Each row gives one of 15 crystals that contain yttrium. The columns hold the mean nearest-neighbour distance and band gap, as calculated with r2SCAN in GPAW.

```
crystal	structure	mean nearest-neighbour distance (Å)	band gap (eV)
LaY2AlO6	Cmc2_1	2.003	5.037
LaYAl2O6	R3	2.012	4.624
YTiO3	cubic perovskite	2.093	0.000
La2YTaO7	Cmmm	2.151	3.784
YScIn2N4	Cm	2.290	1.595
Y2GaInS6	P-6m2	2.532	0.660
YBiCl6	P4/mmm	2.640	2.860
Y3AlC	Pm-3m	2.644	0.000
YNi	Pnma	2.667	0.000
Y3Sc3FeSbP	Pm	2.805	0.000
Y2PTe2S	P-3m1	2.810	0.000
YP	rock salt	2.840	0.000
YGa3Te4	I422	2.892	0.000
LuYZnOs	F-43m	2.960	0.000
YBi	CsCl type	3.363	0.000
```

Of all entries, YBi shows the largest mean nearest-neighbour distance (3.363 Å). The smallest mean nearest-neighbour distance belongs to LaY2AlO6 (2.003 Å). In this table, the band gap tends to be smaller where the mean nearest-neighbour distance is larger. Compare YBiCl6 with YTiO3. The mean nearest-neighbour distance of YBiCl6 is larger, at 2.640 Å versus 2.093 Å. Its band gap, at 2.860 eV versus 0.000 eV, is larger all the same. The mean nearest-neighbour distance hardly separates YBiCl6 (2.640 Å) from YNi (2.667 Å). The band gap does, with 2.860 eV against 0.000 eV.